Tungsten-doped crystals compared by change in volume per atom, gap between filled and empty levels and distance to the site's neighbours

The table lists change in volume per atom, gap between filled and empty levels and distance to the site's neighbours for 10 tungsten-doped crystals. All values were calculated with r2SCAN+D3(BJ)-ATM in the unnamed code.

```json
[
  {"crystal": "KNbO3", "crystal structure": "Amm2", "defect": "W-doped, cell of 30 atoms", "change in volume (%)": -2.42, "gap between filled and empty levels (eV)": 0.0, "mean distance to neighbours (Å)": 1.94},
  {"crystal": "NbPS4", "crystal structure": "I-4", "defect": "W-doped, cell of 48 atoms", "change in volume (%)": -0.79, "gap between filled and empty levels (eV)": 0.0, "mean distance to neighbours (Å)": 2.25},
  {"crystal": "ZnS", "crystal structure": "wurtzite", "defect": "W-doped, cell of 36 atoms", "change in volume (%)": 0.50, "gap between filled and empty levels (eV)": 0.6, "mean distance to neighbours (Å)": 2.34},
  {"crystal": "SrTiO3", "crystal structure": "I4/mcm", "defect": "W-doped, cell of 40 atoms", "change in volume (%)": 0.94, "gap between filled and empty levels (eV)": 0.0, "mean distance to neighbours (Å)": 1.93},
  {"crystal": "K2TaNbO6", "crystal structure": "P4/mmm", "defect": "W-doped, cell of 40 atoms", "change in volume (%)": -0.62, "gap between filled and empty levels (eV)": 0.0, "mean distance to neighbours (Å)": 1.94},
  {"crystal": "HfO2", "crystal structure": "P4_2/nmc", "defect": "W-doped, cell of 48 atoms", "change in volume (%)": -0.70, "gap between filled and empty levels (eV)": 2.0, "mean distance to neighbours (Å)": 2.02},
  {"crystal": "CaMoO4", "crystal structure": "I4_1/a", "defect": "W-doped, cell of 48 atoms", "change in volume (%)": 0.03, "gap between filled and empty levels (eV)": 3.8, "mean distance to neighbours (Å)": 1.79},
  {"crystal": "Cu2ZnSnSe4", "crystal structure": "I-4", "defect": "W-doped, cell of 40 atoms", "change in volume (%)": -0.97, "gap between filled and empty levels (eV)": 0.2, "mean distance to neighbours (Å)": 2.44},
  {"crystal": "GaCuSe2", "crystal structure": "I-42d", "defect": "W-doped, cell of 40 atoms", "change in volume (%)": 1.85, "gap between filled and empty levels (eV)": 0.0, "mean distance to neighbours (Å)": 2.42},
  {"crystal": "CaF2", "crystal structure": "fluorite", "defect": "W-doped, cell of 24 atoms", "change in volume (%)": 1.56, "gap between filled and empty levels (eV)": 0.7, "mean distance to neighbours (Å)": 2.40}
]
```

W-doped Cu2ZnSnSe4 has the largest distance to the site's neighbours in the table: 2.44 Å. W-doped CaMoO4 has the smallest: 1.79 Å. In this set, the change in volume per atom does not follow the distance to the site's neighbours in any clear way. A mean distance to the site's neighbours of 1.92 Å holds for the 5 crystals that contain oxygen. The remaining ones average 2.37 Å. By distance to the site's neighbours, W-doped KNbO3 and W-doped SrTiO3 are almost equal, at 1.94 Å and 1.93 Å. By change in volume per atom, they are not, at -2.42 % and 0.94 %.